## Crystals that contain iridium: mean nearest-neighbour distance, density and density of states near the Fermi level

Here we compare mean nearest-neighbour distance, density and density of states near the Fermi level for 11 crystals that contain iridium. The values come from calculations with r2SCAN+rVV10, run in VASP.

```
crystal	structure	mean nearest-neighbour distance (Å)	density (g/cm³)	DOS within 0.2 eV of the Fermi level (states/eV per atom)
Ni2IrSi6	I4/mmm	2.35	6.462	0.15
Co2NiIrGe4	Pm	2.36	10.021	0.41
PtIrGe2	Pmn2_1	2.47	13.961	0.14
Al4CoNi2Ir	Pmmm	2.48	8.215	0.44
NiIrRu2	P-6m2	2.57	14.414	0.98
IrRu4	P-3m1	2.64	14.544	0.77
IrRu2	CdI2 type	2.65	15.876	0.87
IrTe2	CdI2 type	2.66	10.114	0.56
IrRu	WC type	2.67	17.614	0.85
TiIr	CsCl type	2.68	13.390	1.70
AgPt2IrMo4	Pmm2	2.73	14.694	0.62
```

Look at density of states near the Fermi level and mean nearest-neighbour distance side by side. A higher density of states near the Fermi level usually comes with a larger mean nearest-neighbour distance. One exception is NiIrRu2 compared with AgPt2IrMo4. The density of states near the Fermi level of NiIrRu2 is higher (0.98 states/eV per atom against 0.62 states/eV per atom). Its mean nearest-neighbour distance, 2.57 Å, is still smaller than the 2.73 Å of AgPt2IrMo4. Mean nearest-neighbour distance spans from 2.35 Å for Ni2IrSi6 to 2.73 Å for AgPt2IrMo4. So AgPt2IrMo4 has the largest mean nearest-neighbour distance and Ni2IrSi6 the smallest mean nearest-neighbour distance.